### Table of formation energy, static permittivity and refractive index for crystals of space group Cmm2

This entry recorded the formation energy, static permittivity and refractive index of 6 crystals of space group Cmm2. All values were calculated at the PBEsol level with VASP.

| crystal | formation energy (eV/atom) | static relative permittivity | long-wavelength refractive index |
|---|---|---|---|
| NbAg3Te2S2 | -0.19 | 7 | 2.61 |
| TaCu3Se2S2 | -0.56 | 7 | 2.63 |
| Mg3CdSe2S2 | -1.13 | 8 | 2.22 |
| Mg2ZnCdSe2S2 | -0.97 | 8 | 2.35 |
| VCu3Se2S2 | -0.55 | 9 | 2.86 |
| Zr2GeSnO8 | -2.57 | 33 | 2.21 |

No crystal in the table exceeded NbAg3Te2S2 in formation energy, which came to -0.19 eV/atom, and none fell below Zr2GeSnO8, at -2.57 eV/atom. Crystals with a higher refractive index tended to have a higher formation energy as well. An exception was TaCu3Se2S2: its refractive index of 2.63 was higher than the 2.61 of NbAg3Te2S2, yet its formation energy, -0.56 eV/atom, was lower than that of NbAg3Te2S2, -0.19 eV/atom. The refractive index was almost equal for Mg3CdSe2S2 (2.22) and Zr2GeSnO8 (2.21), whereas the formation energy was distinctly different (-1.13 eV/atom and -2.57 eV/atom).